I used the unnamed code with PBEsol to calculate the band gap, mean nearest-neighbour distance and effective hole mass of 9 crystals that contain barium. The table collects the results. The mean atomic mass is listed for reference and follows from the formula alone.

| crystal | band gap (eV) | mean nearest-neighbour distance (Å) | mean atomic mass (u) | hole mass (mₑ) |
|---|---|---|---|---|
| Ba3ZrSn2O9 (P4/mmm) | 1.60 | 2.234 | 59.0 | 1.828 |
| Ba3MoO6 (C2/m) | 1.97 | 2.133 | 60.4 | 1.773 |
| BaCaTi2O6 (Pm) | 2.16 | 2.017 | 36.9 | 1.231 |
| BaWS4 (I4_1/a) | 1.40 | 2.358 | 74.9 | 1.228 |
| Ba4SrO5 (I4/m) | 1.98 | 2.640 | 71.7 | 0.943 |
| Ba3In2Se3O3 (Imm2) | 0.48 | 2.440 | 84.2 | 0.583 |
| BaSe3 (P4/mbm) | 0.82 | 2.833 | 93.6 | 0.560 |
| Ba5SeS4 (C2/m) | 1.95 | 3.165 | 89.4 | 0.552 |
| Ba2CaAs2 (Cmc2_1) | 0.84 | 3.030 | 92.9 | 0.456 |

The band gap of BaCaTi2O6, 2.16 eV, is the largest in the table, and that of Ba3In2Se3O3, 0.48 eV, is the smallest. Crystals with a higher mean atomic mass mostly have a smaller band gap. The tendency does not hold for Ba4SrO5 and Ba3ZrSn2O9. The mean atomic mass of Ba4SrO5 is higher (71.7 u against 59.0 u), but its band gap (1.98 eV) is larger than that of Ba3ZrSn2O9 (1.60 eV).